Crystals of space group R-3c: density, formation energy, band gap and volume per atom

For 17 crystals of space group R-3c, the table gives the density, formation energy, band gap and volume per atom as calculated with PBE in CP2K.

| crystal | density (g/cm³) | formation energy (eV/atom) | band gap (eV) | volume per atom (Å³) |
|---|---|---|---|---|
| AlBO3 | 3.480 | −2.6731 | 5.80 | 8.2 |
| LuAlO3 | 8.174 | −3.2232 | 5.01 | 10.2 |
| ScBO3 | 3.354 | −3.0042 | 4.13 | 10.3 |
| MgOsO3 | 8.204 | −1.4919 | 0.00 | 10.6 |
| Mg4PdO6 | 4.002 | −1.7228 | 1.92 | 11.3 |
| HgGeO3 | 9.327 | −0.8553 | 0.00 | 11.4 |
| Sc2O3 | 3.856 | −3.5335 | 4.13 | 11.9 |
| HfZnO3 | 8.136 | −2.6824 | 3.44 | 11.9 |
| Ca4PdO6 | 4.154 | −2.2496 | 1.74 | 13.2 |
| HfHgO3 | 10.747 | −2.2025 | 1.29 | 13.2 |
| Sr3ZnPtO6 | 6.574 | −2.0070 | 2.44 | 14.2 |
| Y2O3 | 5.082 | −3.5310 | 4.52 | 14.8 |
| Sr3CdPtO6 | 6.760 | −1.9683 | 1.92 | 14.9 |
| TaAl5 | 5.359 | −0.1937 | 0.00 | 16.3 |
| NbAl5 | 3.840 | −0.2405 | 0.00 | 16.4 |
| ScBS3 | 2.602 | −1.1089 | 1.31 | 19.4 |
| LiNbSe3 | 4.829 | −0.7024 | 0.00 | 23.2 |

Of the crystals, 13 contain oxygen. Their mean band gap is 2.80 eV, against 0.33 eV for the others. Band gap and formation energy mostly run opposite: a larger band gap usually comes with a lower formation energy. Compare AlBO3 and Sc2O3: the band gap of AlBO3 is larger (5.80 eV against 4.13 eV), but its formation energy is higher (−2.6731 eV/atom against −3.5335 eV/atom).